Computed density of states near the Fermi level and surface energy for films with (110) faces that contain tantalum

With PBE in VASP 6.6.1, the density of states near the Fermi level and surface energy were calculated for 10 films with (110) faces that contain tantalum, and the table collects the results.

| crystal | crystal structure | film | DOS within 0.2 eV of the Fermi level (states/eV per atom) | surface energy (J/m²) |
|---|---|---|---|---|
| Ta2VC3(110) | I4/mmm | 8.8 Å | 0.5 | 1.4 |
| Sc2Ta2GaAs(110) | F222 | 4.5 Å | 0.9 | 1.5 |
| ZrTaC2(110) | P4/mmm | 4.6 Å | 0.3 | 1.6 |
| Ta2NbC3(110) | I4/mmm | 4.5 Å | 0.4 | 1.7 |
| HfTaNbC3(110) | I4mm | 4.5 Å | 0.4 | 1.7 |
| Ta(110) | bcc | 7.0 Å | 1.3 | 2.4 |
| HfTaSi(110) | Fmmm | 6.7 Å | 1.0 | 2.4 |
| Ta3Co2Mo(110) | Fmm2 | 6.4 Å | 1.2 | 2.8 |
| TaNbW3(110) | I4mm | 9.1 Å | 0.8 | 2.9 |
| TaC(110) | rock salt | 14.3 Å | 0.4 | 3.2 |

No crystal in the table exceeds the density of states near the Fermi level of Ta(110) (1.3 states/eV per atom), and none falls below that of ZrTaC2(110) (0.3 states/eV per atom). The values of surface energy and density of states near the Fermi level in the table appear unrelated.